# The densities of states near the Fermi level of crystals of the Cu3Au type

We calculate the densities of states near the Fermi level of 21 crystals of the Cu3Au type with r2SCAN+rVV10, using VASP 6.6.1, and collect the values in the table below. The crystal structures come from an earlier relaxation with PBEsol. The formula fixes the mean atomic mass, so this column does not depend on the calculations.

| crystal | DOS within 0.2 eV of the Fermi level (states/eV per atom) | mean atomic mass (u) |
|---|---|---|
| LaTl3 | 0.514 | 188.01 |
| GaPt3 | 0.608 | 163.74 |
| CaTl3 | 0.508 | 163.30 |
| AlPt3 | 0.633 | 153.06 |
| LuIn3 | 0.418 | 129.86 |
| LaIn3 | 0.512 | 120.84 |
| YIn3 | 0.454 | 108.34 |
| ScIn3 | 0.459 | 97.35 |
| FePd3 | 0.591 | 93.78 |
| TaCo3 | 0.698 | 89.44 |
| Cu3Pd | 0.338 | 74.26 |
| Ni3Pd | 1.230 | 70.62 |
| Fe3Pd | 0.956 | 68.49 |
| Mn3Pd | 1.230 | 67.81 |
| ScGa3 | 0.409 | 63.53 |
| Fe3Ge | 0.458 | 60.04 |
| FeCo3 | 0.568 | 58.16 |
| FeNi3 | 0.585 | 57.98 |
| Fe3Ni | 0.925 | 56.56 |
| AlNi3 | 0.573 | 50.77 |
| AlFe3 | 0.352 | 48.63 |

The table shows no clear relation between the density of states near the Fermi level and the mean atomic mass. For the crystals that contain palladium, 5 in number, the mean density of states near the Fermi level is 0.869 states/eV per atom, while the remaining crystals average 0.542 states/eV per atom.